Listed below are 18 point defects in crystals that contain tantalum together with their distance to the site's neighbours and change in volume per atom. These values were obtained from calculations with PET-MAD-S 1.6 performed in UPET.

| crystal | crystal structure | defect | mean distance to neighbours (Å) | change in volume (%) |
|---|---|---|---|---|
| Ta3Sn | Pm-3n | 4.17% Hf | 3.101 | 0.7 |
| Ta | bcc | 1.85% Hf | 2.926 | 0.3 |
| Ta4Zn5 | I4/mmm | 20% Ag | 2.896 | 2.3 |
| Ta2NbSi6 | C222 | 16.7% Al | 2.868 | 2.2 |
| Ta3Al5 | P4/mmm | 20% Si | 2.836 | −2.2 |
| Ta2W | P4/mmm | V-doped, cell of 24 atoms | 2.821 | −1.0 |
| Ti2TaNbSi4 | Pmmm | Al-doped, cell of 32 atoms | 2.765 | 0.6 |
| TaMo | Cmmm | 12.5% Mn | 2.747 | −2.0 |
| TiTaSi4 | P2/c | 16.7% Zr | 2.741 | 1.6 |
| TaNbP2 | Imm2 | 11.1% Hf | 2.577 | 0.7 |
| Ta2WMoP4 | Amm2 | O-doped, cell of 24 atoms | 2.472 | −1.6 |
| Zr2Ta3C5 | C2/m | 16.7% Pb | 2.410 | 3.8 |
| TaWMoP3 | Amm2 | 6.67% C | 2.349 | −1.9 |
| TaMoCN | P3m1 | 25% B | 2.268 | 1.1 |
| TaN | WC type | 5.56% O | 2.249 | 0.1 |
| Ta4NbC5 | R-3m | 25% W | 2.200 | −1.4 |
| Ta2N | P-31m | 16.7% O | 2.184 | 0.4 |
| TaNbO5 | P2/m | V-doped, cell of 28 atoms | 1.982 | −1.7 |

Within this set of crystals, the distance to the site's neighbours and the change in volume per atom showed no clear connection. The 3 crystals that contain nitrogen had a mean distance to the site's neighbours of 2.234 Å, against 2.646 Å for the others.